## Calculated Young's modulus and maximum zone-centre phonon frequency without LO shift for crystals that contain tin

Here we have 11 crystals that contain tin, and for each one the table lists the Young's modulus and maximum zone-centre phonon frequency without LO shift, which we calculated with PET-MAD-S 1.6 in UPET.

| crystal | structure | Young's modulus (GPa) | max. phonon at Γ, no LO shift (cm⁻¹) |
|---|---|---|---|
| InCuAgSn | Pm | 34 | 183.17 |
| CuAu2Sn3 | P6_3/mcm | 43 | 192.28 |
| CdAg2Sn | P2_1/m | 45 | 149.12 |
| HfW2SnSe8 | C2/m | 55 | 250.65 |
| CuAu2Sn3 | C2/m | 68 | 203.81 |
| ZrSn2N4 | Pm | 70 | 810.69 |
| SnSb | rock salt | 82 | 28.13 |
| Si6GeSn3 | R3m | 93 | 465.02 |
| Ti2SiSn | Pmn2_1 | 120 | 356.01 |
| Si6SnC9 | P3m1 | 122 | 1239.28 |
| Ge2SnN4 | Imma | 351 | 800.61 |

The Young's modulus spans from 34 GPa for InCuAgSn up to 351 GPa for Ge2SnN4. A crystal with a higher Young's modulus here usually also has a higher maximum zone-centre phonon frequency without LO shift, though it isn't a strict rule.

Not every crystal fits, though. SnSb has a Young's modulus of 82 GPa against 43 GPa for CuAu2Sn3 (P6_3/mcm), but its maximum zone-centre phonon frequency without LO shift, at 28.13 cm⁻¹, is lower than the 192.28 cm⁻¹ of CuAu2Sn3 (P6_3/mcm). There is another exception in Ti2SiSn and ZrSn2N4. Of the two, Ti2SiSn has the higher Young's modulus, 120 GPa against 70 GPa, yet its maximum zone-centre phonon frequency without LO shift is lower than that of ZrSn2N4: 356.01 cm⁻¹ compared with 810.69 cm⁻¹.